The values in this table are minimum direct gap and ionisation energy for 8 films with (11-20) faces that contain phosphorus, calculated in CP2K at the PBEsol level.

| crystal | crystal structure | film | minimum direct gap (eV) | ionisation energy (eV) |
|---|---|---|---|---|
| In2B2AsP3(11-20) | – | 7 Å, As at the surface | 0.7 | 4.916 |
| In2B2SbP3(11-20) | – | 7 Å, Sb at the surface | 0.5 | 4.719 |
| B2PN(11-20) | R3m | 5.8 Å | 1.1 | 5.467 |
| AlInSbP(11-20) | P3m1 | 4.3 Å | 1.6 | 5.374 |
| In2SbP(11-20) | R3m | 4.4 Å | 1.6 | 5.162 |
| Al2GaIn2P5(11-20) | R3m | 4.0 Å | 2.1 | 5.774 |
| InBP2(11-20) | – | 7 Å, P at the surface | 0.7 | 5.032 |
| Al2GaAs2P(11-20) | P3m1 | 4.0 Å | 2.0 | 5.541 |

- On the whole, the minimum direct gap rises along with the ionisation energy: where the ionisation energy is higher, the minimum direct gap is usually larger too.
- B2PN(11-20) and In2SbP(11-20) are a case where the trend breaks. Although B2PN(11-20) has the higher ionisation energy, at 5.467 eV versus 5.162 eV, its minimum direct gap is smaller, at 1.1 eV versus 1.6 eV.
- The ionisation energy is highest for Al2GaIn2P5(11-20), with 5.774 eV, and lowest for In2B2SbP3(11-20), with 4.719 eV.